Overview of minimum direct gap, effective hole mass and mean nearest-neighbour distance for crystals of four elements

The table below gives the minimum direct gap, effective hole mass and mean nearest-neighbour distance of 20 crystals of four elements, all calculated with PBE in VASP 6.6.1.

```
crystal,structure,minimum direct gap (eV),hole mass (mₑ),mean nearest-neighbour distance (Å)
SiGePb2C4,P3m1,0.305,0.14,2.027
Bi2Sb2Te5Se,Pm,0.498,0.26,3.022
LaBeSbO,P4/nmm,0.504,0.27,2.465
GaBSbAs,R3m,0.717,0.13,2.245
Y6ScInN8,C2/m,0.761,0.50,2.392
Pb4Te2SeS,P3m1,1.004,0.67,2.983
Zn4TeSe2S,I-4,1.151,0.23,2.448
YScGaN3,C2/m,1.159,0.43,2.117
Y2Sc3Al3N8,Cm,1.281,2.54,2.079
MgIn4CdS8,F-43m,1.406,1.17,2.564
Mg2Zn3Se2S3,R3m,1.520,0.43,2.419
BaCaTi2O6,P-6m2,1.619,3.13,2.147
ZrHf2SiO8,P-4m2,1.713,1.44,1.986
KLuSn2O6,Amm2,1.848,1.64,2.138
Ba2TaSbO6,Fm-3m,1.855,0.32,2.239
NbCu3Se2S2,Cmm2,1.905,0.69,2.366
SrLi2Nb2O7,I4/mmm,2.031,1.72,2.045
Na2Pb2I3Cl3,P-4m2,2.193,0.66,3.145
TiGeN2O,Cc,2.636,1.99,1.817
BaLaScO4,I4mm,3.141,1.51,2.211
```

In most cases a larger effective hole mass goes with a larger minimum direct gap, although there are exceptions. The trend breaks down for Y2Sc3Al3N8 and Na2Pb2I3Cl3. Although Y2Sc3Al3N8 has the larger effective hole mass of the two (2.54 mₑ and 0.66 mₑ), its minimum direct gap is smaller than that of Na2Pb2I3Cl3 (1.281 eV and 2.193 eV). The 3 crystals that contain barium have a mean minimum direct gap of 2.205 eV, compared with 1.331 eV for the rest.